For each of 18 crystals that contain platinum, the table gives Young's modulus and longitudinal speed of sound. These are PBE results obtained with VASP 6.6.1.

| crystal | structure | Young's modulus (GPa) | longitudinal speed of sound (km/s) |
|---|---|---|---|
| PtP2 | Pa-3 | 289.38 | 6.1 |
| Ti2PdPtSi2 | Pmn2_1 | 235.39 | 6.0 |
| Fe2Ni9Pt | P-3m1 | 236.56 | 5.6 |
| HfPtRuSi2 | I-4m2 | 226.61 | 5.3 |
| PtP2 | C2/c | 186.65 | 5.2 |
| PtIrW2 | Pmm2 | 453.36 | 5.2 |
| PtW | Pmma | 382.16 | 5.0 |
| PtAs2 | Pa-3 | 207.68 | 4.9 |
| PtSi | Pnma | 182.72 | 4.7 |
| PtIr | P4/mmm | 329.22 | 4.7 |
| NbAl3Pt2 | Pmc2_1 | 104.19 | 4.6 |
| Mn2NiPt | I4/mmm | 144.56 | 4.5 |
| Y2NiPtSb2 | P-4m2 | 127.27 | 4.4 |
| CdPt3 | Cu3Au type | 145.68 | 3.9 |
| Rb4PdPtC4 | C2/m | 38.43 | 3.5 |
| LuPtBi | half-Heusler | 106.46 | 3.4 |
| Cd2Pt | antifluorite | 42.12 | 3.1 |
| Rb2PtBr6 | Fm-3m | 13.21 | 1.9 |

Crystals with a higher longitudinal speed of sound mostly have a higher Young's modulus as well. Compare Ti2PdPtSi2 and PtW: longitudinal speed of sound 6.0 km/s against 5.0 km/s, Young's modulus 235.39 GPa against 382.16 GPa. Here the higher longitudinal speed of sound comes with a Young's modulus that is lower. Likewise, HfPtRuSi2 has a higher longitudinal speed of sound than PtIr (5.3 km/s against 4.7 km/s) and still a lower Young's modulus (226.61 GPa against 329.22 GPa). Similar longitudinal speed of sound, different Young's modulus: HfPtRuSi2 (5.3 km/s, 226.61 GPa) and PtIrW2 (5.2 km/s, 453.36 GPa). PtIrW2 has the highest Young's modulus in the table (453.36 GPa), Rb2PtBr6 the lowest (13.21 GPa).